The table lists the formation energy, density, volume per atom and maximum atomic spin moment of 8 crystals that contain zinc, calculated with PBEsol in the unnamed plane-wave code.

```
crystal      structure  formation energy (eV/atom)  density (g/cm³)  volume per atom (Å³)  max. spin moment of an atom (μB)
Sr2Mn2ZnPb3       I4mm                       0.080              7.4                27.426                             3.369
TbYZn4          P6/mmm                      −0.378              7.3                19.242                             5.947
TiZnAu6         P4/mmm                      −0.150             16.2                16.580                             0.000
DyLuZn17           R3m                      −0.229              8.4                15.088                             4.693
V2Zn5Al           C222                       0.083              6.7                14.163                             1.793
ZnCdNi4O8          I-4                      −0.948              6.3                10.238                             0.706
TiZn3NiSiO8        R3m                      −1.939              5.4                10.045                             1.514
Zn2Cu3O5          R-3m                      −0.769              7.1                 9.381                             0.517
```

Crystals with a larger volume per atom mostly have a higher density as well. An exception: the volume per atom of Sr2Mn2ZnPb3 is larger than that of TiZnAu6 (27.426 Å³ against 16.580 Å³), but its density is lower (7.4 g/cm³ against 16.2 g/cm³). TbYZn4 and DyLuZn17 also depart from the tendency: the volume per atom of TbYZn4, 19.242 Å³, is larger than that of DyLuZn17, 15.088 Å³, but the density of TbYZn4, 7.3 g/cm³, is lower than that of DyLuZn17, 8.4 g/cm³. Density is the mean atomic mass divided by the volume per atom. With mass in u and volume in Å³, multiplying by 1.6605 gives g/cm³. Of the crystals, 3 contain oxygen. Their mean volume per atom is 9.888 Å³, against 18.500 Å³ for the others.